**Calculated density, longitudinal speed of sound, bulk modulus and mean nearest-neighbour distance of crystals of space group P-43m**

Calculations with UPET at the PET-OMat-S level yielded the density, longitudinal speed of sound, bulk modulus and mean nearest-neighbour distance reported below for 10 crystals of space group P-43m.

```
crystal      density (g/cm³)  longitudinal speed of sound (km/s)  bulk modulus (GPa)  mean nearest-neighbour distance (Å)
Ga3InSb4               5.322                                 3.8               42.40                                 2.73
Mg3Ag2Se4              4.306                                 3.8               47.22                                 2.66
Ga3InAs4               5.124                                 4.4               57.12                                 2.53
Al4Sb3As               3.997                                 4.8               51.67                                 2.59
Ga3InP4                4.186                                 5.5               68.90                                 2.42
Ge5C3                  5.631                                 6.6              125.21                                 2.10
Ti4Ni3PtSi4            6.170                                 6.7              156.14                                 2.44
Mn4Fe7RhSi4            7.688                                 7.3              258.88                                 2.41
Sc3AlN4                3.325                                 8.1              146.54                                 2.01
ScAl3N4                3.250                                 9.3              170.37                                 1.95
```

Of all entries, Mn4Fe7RhSi4 shows the highest bulk modulus, 258.88 GPa, and Ga3InSb4 the lowest, 42.40 GPa. A higher longitudinal speed of sound is mostly found in crystals whose bulk modulus is also higher. This trend does not hold for every pair, however. Of Ga3InAs4 and Al4Sb3As, Ga3InAs4 has the higher bulk modulus (57.12 GPa against 51.67 GPa), yet its longitudinal speed of sound (4.4 km/s) is lower than that of Al4Sb3As (4.8 km/s). In the series Ga3InP4 68.90 GPa, Ga3InAs4 57.12 GPa, Ga3InSb4 42.40 GPa, in which a single element is replaced by the next one down its group, the bulk modulus decreases at each step. A mean bulk modulus of 56.14 GPa is found for the 3 crystals that contain indium, against 136.58 GPa for the remaining crystals.